Calculated maximum atomic spin moments of crystals that contain barium

Below are calculated values for 10 crystals that contain barium. The table gives the maximum atomic spin moments, computed with r2SCAN in the unnamed code. The crystal structures were relaxed beforehand with another method, PBEsol. The mean atomic mass comes from the formula, not from the calculations. Calculations of this kind do not tell us whether each crystal can be made. Some of them exist only on paper.

| crystal | max. spin moment of an atom (μB) | mean atomic mass (u) |
|---|---|---|
| BaMn2Bi2 (I4/mmm) | 4.107 | 133 |
| BaMn2Sb2 (I4/mmm) | 3.937 | 98 |
| BaFe2Se3 (Pnma) | 2.996 | 81 |
| BaMn2As2 (I4/mmm) | 3.635 | 79 |
| BaCr2As2 (I4/mmm) | 2.519 | 78 |
| BaMn2P2 (I4/mmm) | 1.757 | 62 |
| Ba2SmCu3O7 (Pmmm) | 4.911 | 56 |
| Ba2VSbO6 (Pm) | 0.448 | 54 |
| Ba2MoSnP4O16 (C2/m) | 1.075 | 36 |
| BaMoP2O8 (C2/m) | 1.071 | 35 |

Ba2SmCu3O7 has the largest maximum atomic spin moment in the table, 4.911 μB. Ba2VSbO6 has the smallest, 0.448 μB. As a tendency, the mean atomic mass is higher in crystals whose maximum atomic spin moment is larger. Ba2SmCu3O7 and BaFe2Se3 go against this. Ba2SmCu3O7 has a larger maximum atomic spin moment (4.911 μB against 2.996 μB), yet its mean atomic mass is lower (56 u against 81 u).